This table holds electron affinity, ionisation energy and band gap for 12 films with (001) faces, all calculated in VASP 6.6.1 at the PBEsol level.

```
crystal       crystal structure                     film  electron affinity (eV)  ionisation energy (eV)  band gap (eV)
LaTaO4(001)              P2_1/c                    3.8 Å                   1.717                   5.950          4.234
GaCl2(001)                 Pnna                    9.5 Å                   3.221                   6.947          3.725
LaLuO3(001)                Pnma                    8.7 Å                   1.932                   5.192          3.260
MgWO4(001)                 P2/c                    9.9 Å                   4.017                   7.190          3.173
BaCeO3(001)                Pnma                    6.2 Å                   2.760                   4.839          2.079
AlAs(001)                  Pa-3                    3.5 Å                   3.843                   5.667          1.824
MgSe(001)             rock salt                   13.6 Å                   3.519                   5.304          1.785
YWN3(001)                  C2/c                   11.6 Å                   4.020                   5.662          1.642
Ge(001)                 diamond         10.0 Å, H-capped                   3.655                   4.705          1.050
AgCl(001)                     –  11 Å, Ag at the surface                   4.495                   5.445          0.950
SnPb2S3(001)               Immm                   12.4 Å                   3.371                   3.964          0.593
PtI2(001)                P2_1/c                   10.2 Å                   5.187                   5.735          0.547
```

Of all entries, PtI2(001) shows the largest electron affinity (5.187 eV) and LaTaO4(001) the smallest (1.717 eV). Crystals with a larger band gap mostly have a smaller electron affinity. MgWO4(001) and SnPb2S3(001) break the pattern. Band gap: 3.173 eV for MgWO4(001), 0.593 eV for SnPb2S3(001). Electron affinity: 4.017 eV for MgWO4(001), 3.371 eV for SnPb2S3(001), so the electron affinity of MgWO4(001) is larger. For the 4 crystals that contain oxygen, the mean electron affinity comes to 2.607 eV. The other crystals give 3.914 eV.